### Results for point defects in crystals that contain sulfur: change in volume per atom and distance to the site's neighbours

We consider 12 point defects in crystals that contain sulfur. Their change in volume per atom and distance to the site's neighbours were computed in VASP 6.6.1 at the PBEsol level and are listed below.

```
crystal     crystal structure                                            defect  change in volume (%)  mean distance to neighbours (Å)
CuCSN                  P6_3mc                        Se-doped, cell of 32 atoms                  1.84                            1.707
ZnHgSeSO8                  Pm                         F-doped, cell of 24 atoms                  4.13                            2.209
MgCdHgS3                 P3m1                        Ga-doped, cell of 24 atoms                 −0.82                            2.318
Cu2ZnSnS4               I-42m                        As-doped, cell of 32 atoms                  0.81                            2.408
Zn2Cd2SeS3               P3m1                                           16.7% P                 −0.27                            2.476
Cd3HgSe2S2               P3m1                        Ga-doped, cell of 32 atoms                 −0.32                            2.479
Zn3SeS2                    R3                        Ga-doped, cell of 24 atoms                  1.57                            2.495
Cd2SeS                   P3m1                        In-doped, cell of 36 atoms                  0.99                            2.581
ScS                      Immm  25% Zr, −0.75% biaxial strain in the (110) plane                  0.24                            2.581
Sc2FeSO3                P-6m2                         P-doped, cell of 28 atoms                  1.04                            2.644
TaAgS3                   Pnma                                          12.5% Ca                  2.79                            2.731
Mg4TeS3                  P3m1                                          16.7% Cl                  3.69                            2.768
```

Among these crystals, the distance to the site's neighbours of Mg4TeS3 with 16.7% Cl is largest, namely 2.768 Å. That of Se-doped CuCSN is smallest, namely 1.707 Å. In this table, the change in volume per atom and the distance to the site's neighbours show no clear relation.